## Crystals of space group P4/mmm: density, formation energy and volume per atom

The density, formation energy and volume per atom below are computed values. We got them with r2SCAN in the unnamed code, for 10 crystals of space group P4/mmm. Don't count the mean atomic mass as a result. It comes from the formula alone.

\begin{tabular}{lrrrr}
\hline
crystal & density (g/cm³) & formation energy (eV/atom) & mean atomic mass (u) & volume per atom (Å³) \\
\hline
Cs2AgPBr6 & 4.596 & -1.1551 & 88.41 & 31.94 \\
Al7Cd & 3.715 & 0.0896 & 37.66 & 16.83 \\
Ti2Al5Ru & 4.518 & -0.3861 & 41.46 & 15.24 \\
HfZnPd6 & 12.050 & -0.6173 & 110.30 & 15.20 \\
VWGe4 & 9.853 & 0.0124 & 87.55 & 14.76 \\
BaHf2SnO6 & 8.241 & -3.0909 & 70.90 & 14.29 \\
BaSrHf2O6 & 7.890 & -3.6330 & 67.79 & 14.27 \\
Ti2AlRu3 & 8.399 & -0.8497 & 70.99 & 14.04 \\
LuAlBi2O6 & 9.251 & -2.0120 & 71.59 & 12.85 \\
MgHfAl2O6 & 6.204 & -2.9103 & 35.28 & 9.44 \\
\hline
\end{tabular}

Put the mean atomic mass next to the density. Mostly, when one goes up, so does the other. Here's an exception. The mean atomic mass of Cs2AgPBr6, 88.41 u, is higher than the 70.90 u of BaHf2SnO6. Even so, the density of Cs2AgPBr6 is lower: 4.596 g/cm³, where BaHf2SnO6 has 8.241 g/cm³. Cs2AgPBr6 has heavier atoms than BaHf2SnO6. Still, Cs2AgPBr6 is the less dense one. That is because its atoms take up more room: 31.94 Å³ per atom against 14.29 Å³. The volume difference is the whole story here. One more case is Ti2Al5Ru against MgHfAl2O6. The mean atomic mass goes 41.46 u for Ti2Al5Ru and 35.28 u for MgHfAl2O6. The density goes 4.518 g/cm³ for Ti2Al5Ru and 6.204 g/cm³ for MgHfAl2O6. So Ti2Al5Ru has the higher mean atomic mass, but its density is lower. Look at the volume per atom. For Ti2Al5Ru it is 15.24 Å³. For MgHfAl2O6 it is 9.44 Å³. Density is mean atomic mass over volume per atom. So Ti2Al5Ru ends up less dense, even with the heavier atoms. Compare Cs2AgPBr6 and VWGe4. The mean atomic mass is almost the same, 88.41 u and 87.55 u. The density isn't: 4.596 g/cm³ against 9.853 g/cm³. The density runs from 3.715 g/cm³ for Al7Cd up to 12.050 g/cm³ for HfZnPd6.